Computed minimum direct gaps of selected crystals of space group Cm

Calculations with HSE06@PBE in GPAW provided the minimum direct gaps of the 9 crystals of space group Cm in the table. Structural relaxation was carried out beforehand with PBEsol. The mean atomic mass is not a calculated result but follows directly from the chemical formula.

| crystal | minimum direct gap (eV) | mean atomic mass (u) |
|---|---|---|
| Cs3Bi7Se12 | 1.05 | 128 |
| Cs2Ge2I3Br3 | 0.85 | 103 |
| Cd4Se3S | 1.54 | 90 |
| AlGa2Sb3 | 0.86 | 89 |
| In8AsP7 | 1.23 | 76 |
| Ga2BiN3 | 1.43 | 65 |
| AlGa2SbP2 | 1.47 | 58 |
| Y3Al2InN6 | 2.46 | 43 |
| Mg2Al3InO8 | 4.82 | 27 |

The minimum direct gap tends to decrease as the mean atomic mass increases: crystals whose mean atomic mass is higher mostly have a smaller minimum direct gap. Compared with In8AsP7, Cd4Se3S has a higher mean atomic mass (90 u against 76 u) and nevertheless a larger minimum direct gap (1.54 eV against 1.23 eV).

For the 3 crystals that contain indium, the mean minimum direct gap is 2.84 eV. For the remaining crystals it is 1.20 eV. Among the listed crystals, the minimum direct gap is largest for Mg2Al3InO8 (4.82 eV) and smallest for Cs2Ge2I3Br3 (0.85 eV).